Minimum direct gap and effective hole mass of crystals of three elements

We used CP2K with LDA to calculate the minimum direct gap and effective hole mass of 9 crystals of three elements. The table shows the values. Structural relaxation had been done with rev-vdW-DF2 before these calculations. The mean atomic mass follows directly from the formula and was not calculated.

```
crystal   structure  minimum direct gap (eV)  hole mass (mₑ)  mean atomic mass (u)
Mo4Te7Se         Pm                    0.786           1.500                113.00
MoTeSe           Pm                    0.828           1.132                100.84
Ge7SnSe8         Cm                    0.758           0.340                 78.68
Pb3P2O8        R-3m                    3.225           1.761                 62.43
GeSn3O4          Cm                    1.590           0.950                 61.59
ZnSn3O4        P4mm                    1.609           0.914                 60.69
GeSnO2         Aem2                    2.022           1.050                 55.83
MgSn3O4        P4mm                    1.796           0.925                 55.55
MgGeO2         C2/m                    2.462           0.684                 32.23
```

Crystals with a larger minimum direct gap mostly have a lower mean atomic mass. For Pb3P2O8 and MgSn3O4 the order is not as expected. Pb3P2O8 has a larger minimum direct gap (3.225 eV against 1.796 eV) and a higher mean atomic mass (62.43 u against 55.55 u). For the 3 crystals that contain selenium, the mean minimum direct gap is 0.791 eV, against 2.117 eV for the rest.